The following 14 crystals of three elements were calculated with PBEsol. The program was VASP. The table shows their transverse speed of sound, electronic permittivity and effective hole mass.

| crystal | structure | transverse speed of sound (km/s) | electronic relative permittivity | hole mass (mₑ) |
|---|---|---|---|---|
| CsLiO | Cmcm | 1.17 | 3.078 | 3.13 |
| CsKCl2 | Cmcm | 1.36 | 2.535 | 2.22 |
| CsRb3O4 | C2 | 1.49 | 2.916 | 2.14 |
| CsKS | P4/nmm | 1.54 | 3.754 | 1.62 |
| MgPbS2 | Pmmn | 2.40 | 9.608 | 0.39 |
| HfSnO3 | R3m | 2.66 | 5.845 | 0.84 |
| NaLi7Se4 | P-43m | 2.78 | 4.350 | 0.61 |
| TiRhAs | half-Heusler | 2.81 | 18.571 | 0.59 |
| CuBSe2 | I-42d | 3.00 | 9.898 | 0.33 |
| Al5As3P2 | I-4m2 | 3.62 | 9.035 | 0.30 |
| YAlO3 | R-3 | 3.80 | 4.005 | 1.62 |
| Al3GaP4 | P-43m | 4.12 | 8.893 | 0.31 |
| Si2SnC3 | P6_3mc | 5.27 | 7.998 | 0.56 |
| TiSi3O8 | Cmmm | 6.38 | 4.577 | 1.50 |

- The effective hole mass and the electronic permittivity tend to move in opposite directions. Where the effective hole mass is larger, the electronic permittivity is mostly lower.
- Not every pair follows this. TiRhAs has an effective hole mass of 0.59 mₑ, and Al3GaP4 one of 0.31 mₑ. The electronic permittivity of TiRhAs is higher, however, at 18.571 compared with 8.893.
- Consider the 4 crystals that contain caesium. Their mean electronic permittivity is 3.071. The remaining crystals average 8.278.